Electron affinity, surface energy and ionisation energy of films that contain phosphorus

The table lists the electron affinity, surface energy and ionisation energy of 10 films that contain phosphorus, as calculated with PBEsol in Quantum ESPRESSO 7.5.

| crystal | crystal structure | film | electron affinity (eV) | surface energy (J/m²) | ionisation energy (eV) |
|---|---|---|---|---|---|
| Al3In2AsP4(11-20) | R3m | 6.0 Å | 4.957 | 0.8 | 5.5 |
| B4PN3(11-20) | P3m1 | 4.0 Å | 4.947 | 1.1 | 5.1 |
| Ga2In3AsP4(010) | Imm2 | 6.1 Å | 4.894 | 0.8 | 4.9 |
| Al5As3P2(100) | I-4m2 | 7.9 Å | 4.403 | 0.9 | 5.5 |
| Al3Ga2P4N(010) | Cm | 7.4 Å | 4.150 | 0.9 | 5.6 |
| Al3Sb2P(100) | Cmc2_1 | 12.5 Å | 3.997 | 0.6 | 5.2 |
| GaAlP2(11-20) | R3m | 3.9 Å | 3.853 | 0.8 | 5.8 |
| AlGa3As2P2(11-20) | R3m | 3.9 Å | 3.804 | 0.6 | 5.5 |
| In2SbP(11-20) | R3m | 4.4 Å | 3.631 | 0.4 | 5.1 |
| SrCaPCl(110) | P4/mmm | 9.1 Å | 2.709 | 0.3 | 3.4 |

- Of all entries, the electron affinity is largest for Al3In2AsP4(11-20) (4.957 eV) and smallest for SrCaPCl(110) (2.709 eV).
- Crystals with a larger electron affinity tend to have a higher surface energy as well.
- Against this trend, the surface energy of Al3In2AsP4(11-20) (0.8 J/m²) is lower than that of Al5As3P2(100) (0.9 J/m²), even though the electron affinity of Al3In2AsP4(11-20) (4.957 eV) is larger than that of Al5As3P2(100) (4.403 eV).
- A further exception is given by Ga2In3AsP4(010) and Al3Ga2P4N(010). The electron affinity of Ga2In3AsP4(010) (4.894 eV) is larger than that of Al3Ga2P4N(010) (4.150 eV), yet the surface energy of Ga2In3AsP4(010) (0.8 J/m²) is lower than that of Al3Ga2P4N(010) (0.9 J/m²).
- The mean electron affinity amounts to 4.514 eV among the 4 crystals that contain arsenic and to 3.881 eV among the rest.